## Calculated density of states near the Fermi level and Fermi velocity: crystals that contain lithium

Below are density of states near the Fermi level and Fermi velocity for 8 crystals that contain lithium. The values were computed with WC, using Elk. Geometry relaxation was done separately, with PBEsol. Mean atomic masses are taken from the formulas, not from the calculations.

<table>
<tr><th>crystal</th><th>DOS within 0.2 eV of the Fermi level (states/eV per atom)</th><th>mean Fermi velocity (×10⁵ m/s)</th><th>mean atomic mass (u)</th></tr>
<tr><td>LiNiSO (R3m)</td><td>0.6</td><td>2.73</td><td>28.42</td></tr>
<tr><td>NaLi3 (Fm-3m)</td><td>0.5</td><td>8.26</td><td>10.95</td></tr>
<tr><td>LiGaCdPt (F-43m)</td><td>0.3</td><td>10.91</td><td>96.04</td></tr>
<tr><td>LiGaAgPt (F-43m)</td><td>0.3</td><td>9.95</td><td>94.90</td></tr>
<tr><td>Li3Pb (Fm-3m)</td><td>0.3</td><td>8.35</td><td>57.00</td></tr>
<tr><td>LiGaAuPt (F-43m)</td><td>0.3</td><td>10.03</td><td>117.18</td></tr>
<tr><td>Li3In (Fm-3m)</td><td>0.4</td><td>8.54</td><td>33.91</td></tr>
<tr><td>Li3Ga (Fm-3m)</td><td>0.4</td><td>8.21</td><td>22.64</td></tr>
</table>

Fermi velocity: maximum 10.91 ×10⁵ m/s (LiGaCdPt), minimum 2.73 ×10⁵ m/s (LiNiSO). As a tendency, Fermi velocity is higher in crystals whose mean atomic mass is higher. The tendency does not hold for LiNiSO and NaLi3. Although the mean atomic mass of LiNiSO (28.42 u) is higher than that of NaLi3 (10.95 u), its Fermi velocity (2.73 ×10⁵ m/s) is lower than that of NaLi3 (8.26 ×10⁵ m/s).